The table gives the volume per atom, density and band gap calculated for 8 crystals that contain gallium. The calculations were performed with the unnamed plane-wave code at the PBEsol level. The mean atomic mass was obtained from the formula and not from the calculations.

| crystal | volume per atom (Å³) | density (g/cm³) | band gap (eV) | mean atomic mass (u) |
|---|---|---|---|---|
| Ga3Au10Sn3 (P1) | 19.1 | 13.8 | 0.0 | 158 |
| GaSb (rock salt) | 23.1 | 6.9 | 0.0 | 96 |
| GaAs (rock salt) | 18.6 | 6.4 | 0.0 | 72 |
| MnGa3 (Fm-3m) | 14.2 | 7.7 | 0.0 | 66 |
| AlGaInBAs4 (Cm) | 21.5 | 5.0 | 0.1 | 65 |
| GaAlAs2 (R3m) | 22.8 | 4.5 | 0.8 | 62 |
| Ga2O3 (Cmcm) | 9.2 | 6.7 | 1.5 | 37 |
| Al3Ga5N8 (Cm) | 11.0 | 5.1 | 2.6 | 34 |

A mean band gap of 1.2 eV is obtained for the 3 crystals that contain aluminium, and one of 0.3 eV for the remaining crystals. A tendency for the mean atomic mass to be lower in crystals whose band gap is larger can be seen in the table.